The following table gives effective electron mass, effective hole mass and band gap for 12 crystals that contain indium, as calculated by VASP at the SCAN level. All structures had been relaxed beforehand using r2SCAN. Mean atomic masses are obtained from the formulas and are independent of the calculations. Some of these crystals exist only on paper. Calculations of this kind cannot show which of them can be made.

| crystal | structure | electron mass (mₑ) | hole mass (mₑ) | mean atomic mass (u) | band gap (eV) |
|---|---|---|---|---|---|
| ScAl4InN6 | C2/m | 0.600 | 0.5 | 29 | 2.9 |
| Al2GaIn2B3P8 | Pm | 0.493 | 0.3 | 40 | 0.7 |
| AlGaInBP4 | Pm | 0.464 | 0.3 | 43 | 0.9 |
| Sc3Al2InN6 | Cm | 0.456 | 0.4 | 32 | 1.6 |
| ScInN2 | P4/nmm | 0.350 | 0.5 | 47 | 0.9 |
| Al2Ga3In2BP8 | Pm | 0.343 | 0.3 | 47 | 1.1 |
| LiInS2 | I-42d | 0.321 | 0.6 | 46 | 2.7 |
| LiInSe2 | I-42d | 0.242 | 0.5 | 70 | 2.0 |
| LiInSe2 | I4/mcm | 0.227 | 0.6 | 70 | 1.8 |
| InBN2 | R3m | 0.186 | 0.4 | 38 | 1.1 |
| AlGa2In3P6 | Cm | 0.130 | 0.2 | 58 | 1.3 |
| In7As2P5 | C2 | 0.044 | 0.1 | 79 | 0.6 |

A higher mean atomic mass mostly goes with a smaller effective electron mass. ScInN2 departs from the tendency relative to InBN2: mean atomic mass 47 u against 38 u, effective electron mass 0.350 mₑ against 0.186 mₑ. Its effective electron mass is thus larger although its mean atomic mass is higher.

Crystals that contain scandium (3 entries) have a mean effective electron mass of 0.469 mₑ, the others one of 0.272 mₑ. Of all entries, ScAl4InN6 has the largest effective electron mass, at 0.600 mₑ, and In7As2P5 the smallest, at 0.044 mₑ.